Computed maximum shift of a host atom and outward shift of the neighbours, selenium vacancies

The following table holds calculated maximum shift of a host atom and outward shift of the neighbours for 7 selenium vacancies. We run all calculations with r2SCAN+D3(BJ) in the unnamed plane-wave code.

<table>
<tr><th>crystal</th><th>crystal structure</th><th>defect</th><th>max. shift of a host atom (Å)</th><th>mean outward shift of neighbours (Å)</th></tr>
<tr><td>Nb2SeS3</td><td>P3m1</td><td>Se vacancy (site 2 of 2), cell of 35 atoms</td><td>0.60</td><td>0.2</td></tr>
<tr><td>Ti2SeS3</td><td>P3m1</td><td>Se vacancy, cell of 23 atoms</td><td>0.14</td><td>0.1</td></tr>
<tr><td>TaSe2</td><td>P6_3/mmc</td><td>Se vacancy, cell of 23 atoms</td><td>0.53</td><td>0.2</td></tr>
<tr><td>Hf2TeSe2S</td><td>P3m1</td><td>Se vacancy (site 1 of 2), cell of 23 atoms</td><td>0.04</td><td>0.0</td></tr>
<tr><td>HfTaTeSe3</td><td>Pm</td><td>Se vacancy (site 3 of 6), cell of 23 atoms</td><td>0.48</td><td>0.4</td></tr>
<tr><td>ZrHfSn4Se4S8</td><td>Cm</td><td>Se vacancy (site 2 of 4), cell of 35 atoms</td><td>0.13</td><td>0.1</td></tr>
<tr><td>Ta2Sn3Se10</td><td>C2/m</td><td>Se vacancy (site 2 of 5), cell of 29 atoms</td><td>0.46</td><td>0.3</td></tr>
</table>

For outward shift of the neighbours, the values run between 0.0 Å for the Se vacancy in Hf2TeSe2S and 0.4 Å for the Se vacancy in HfTaTeSe3. In most cases, a larger outward shift of the neighbours goes together with a larger maximum shift of a host atom. Compare the Se vacancy in HfTaTeSe3 with the Se vacancy in Nb2SeS3: the Se vacancy in HfTaTeSe3 has the larger outward shift of the neighbours, 0.4 Å against 0.2 Å, while its maximum shift of a host atom of 0.48 Å is smaller than the 0.60 Å of the Se vacancy in Nb2SeS3. Averaging the outward shift of the neighbours gives 0.1 Å over the 4 crystals that contain sulfur and 0.3 Å over the others.